**Data on films with (100) faces: work function and density of states near the Fermi level**

Listed here are 14 films with (100) faces with their work function and density of states near the Fermi level. All values were calculated with PW91 in VASP. Structural relaxation preceded the calculations and was done with PBE.

| crystal | crystal structure | film | work function (eV) | DOS within 0.2 eV of the Fermi level (states/eV per atom) |
|---|---|---|---|---|
| Pt2SiGe(100) | – | 8 Å, Ge at the surface | 4.966 | 0.29 |
| W3P2N(100) | – | 9 Å, N at the surface | 4.767 | 0.59 |
| Ta2Pt6Si3Ge(100) | – | 8 Å, Ta at the surface | 4.744 | 0.46 |
| NiPdSiGe(100) | Pmn2_1 | 3.5 Å | 4.689 | 0.51 |
| FeCo5Ru(100) | – | 8 Å, Ru at the surface | 4.578 | 1.45 |
| YNi2Si2(100) | I4/mmm | 7.9 Å | 4.222 | 0.69 |
| Co2NiSi6(100) | Immm | 7.6 Å | 5.037 | 0.54 |
| LiAl3(100) | – | 10 Å, Al at the surface | 4.070 | 0.40 |
| W3SbP2(100) | – | 9 Å, Sb at the surface | 4.783 | 0.63 |
| WP(100) | – | 9 Å, P at the surface | 4.989 | 0.57 |
| CaBe2Ge2(100) | P4/nmm | 6.0 Å | 4.192 | 0.40 |
| Hf3TaCdPt(100) | – | 12 Å, Ta at the surface | 4.009 | 1.22 |
| HfNbO4(100) | Pmmn | 5.4 Å | 3.435 | 0.31 |
| NiPtSi2(100) | Pmn2_1 | 7.0 Å | 4.890 | 0.44 |

At 1.45 states/eV per atom, the density of states near the Fermi level of FeCo5Ru(100) is the highest in the table, while Pt2SiGe(100) has the lowest, 0.29 states/eV per atom. Between density of states near the Fermi level and work function, the table shows no evident trend.